# Summary of computed work function and density of states near the Fermi level for films with (110) faces

We calculated the work function and density of states near the Fermi level of 6 films with (110) faces with vdW-DF as implemented in SIESTA, and the values are collected in the table. Structural relaxation had been carried out beforehand with PBE, and those structures were used without change.

| crystal | crystal structure | film | work function (eV) | DOS within 0.2 eV of the Fermi level (states/eV per atom) |
|---|---|---|---|---|
| MnNi(110) | P4/mmm | 6.2 Å | 4.412 | 0.673 |
| MnCo3(110) | Pmmm | 6.1 Å | 4.519 | 1.226 |
| Al2CoRu(110) | Heusler | 4.2 Å | 4.559 | 1.535 |
| TiC(110) | rock salt | 6.1 Å | 3.494 | 0.209 |
| TiCo(110) | CsCl type | 10.5 Å | 3.662 | 0.909 |
| AlFe2W(110) | Heusler | 6.2 Å | 4.507 | 0.896 |

On the whole, the density of states near the Fermi level and the work function rose together: crystals whose density of states near the Fermi level was higher mostly also had a larger work function. Compared with MnNi(110), TiCo(110) had a higher density of states near the Fermi level (0.909 states/eV per atom against 0.673 states/eV per atom) but a smaller work function (3.662 eV against 4.412 eV), contrary to the trend.